Table of densities of states near the Fermi level for crystals that contain oxygen

Values of densities of states near the Fermi level for 11 crystals that contain oxygen are given below. They were computed with FLEUR using LDA. All structures had been relaxed beforehand using PBEsol. The mean atomic mass listed for each crystal follows directly from its formula.

```
crystal,DOS within 0.2 eV of the Fermi level (states/eV per atom),mean atomic mass (u)
Y2PtSnO6 (R-3),0.550,58.76
NbO2 (P4_2/mnm),0.502,41.63
CeVO3 (cubic perovskite),1.678,47.81
Bi2TeO2 (I4/mmm),0.046,115.51
La2NiO4 (I4/mmm),0.276,57.22
La2PtSnO6 (R-3),0.429,68.76
NdVO3 (cubic perovskite),2.162,48.64
BaCa3O (Pm-3m),0.698,54.71
TiCdSO2 (P4/mmm),0.142,44.87
Ti2O (CdI2 type),0.371,37.24
ZrNbO4 (P-4m2),0.629,41.35
```

There is no evident relation between density of states near the Fermi level and mean atomic mass among these crystals. Density of states near the Fermi level ranges from 0.046 states/eV per atom for Bi2TeO2 to 2.162 states/eV per atom for NdVO3.